Here are 19 point defects in crystals that contain tin with their change in volume per atom and distance to the site's neighbours. None of these numbers were measured. They come from PBEsol calculations run in GPAW.

| crystal | crystal structure | defect | change in volume (%) | mean distance to neighbours (Å) |
|---|---|---|---|---|
| GeSn2Te2Se | P3m1 | P-doped, cell of 24 atoms | −2.832 | 2.80 |
| NaSn5 | P-42_1m | W-doped, cell of 24 atoms | −2.698 | 3.54 |
| TiFe2Sn | Heusler | 25% Al | −2.381 | 2.52 |
| CdSnAs2 | R-3m | Zn-doped, cell of 28 atoms | −1.225 | 2.68 |
| Si3Sn | P-4m2 | Al-doped, cell of 32 atoms | −1.057 | 2.44 |
| SnTe | rock salt | Se-doped, cell of 32 atoms | −0.951 | 3.05 |
| SiGe3Sn4 | P3m1 | B-doped, +3% biaxial strain in the (0001) plane, cell of 32 atoms | −0.816 | 2.38 |
| Si4GeSn3 | P3m1 | 8.33% In | −0.163 | 2.55 |
| Si5Sn | I-4m2 | In-doped, cell of 30 atoms | −0.117 | 2.54 |
| Ag12Sn3Sb | Pmm2 | 8.33% Mg | 0.973 | 2.97 |
| Si4Ge7Sn | P3m1 | As-doped, cell of 36 atoms | 1.024 | 2.52 |
| Ge2Sn | P3m1 | In-doped, cell of 24 atoms | 1.357 | 2.61 |
| GeSnSb2 | I-42d | 25% Bi | 1.403 | 3.12 |
| HfSnSe2S2 | Cm | 25% Cl | 1.930 | 2.74 |
| SiGe4Sn3 | P3m1 | Sb-doped, cell of 32 atoms | 2.054 | 2.73 |
| Si5Ge5Sn2 | Pm | Sb-doped, cell of 24 atoms | 2.724 | 2.72 |
| Pt2Sn3 | P6_3/mmc | 16.7% Bi | 2.819 | 2.93 |
| Si3Ge4Sn | Pmm2 | 16.7% In | 3.389 | 2.58 |
| TiSn3S8 | R-3m | 6.25% I | 3.538 | 2.98 |

Knowing the distance to the site's neighbours of a crystal in this table tells you little about its change in volume per atom. TiSn3S8 with 6.25% I has the largest change in volume per atom in the table, at 3.538 %. P-doped GeSn2Te2Se has the smallest, at −2.832 %.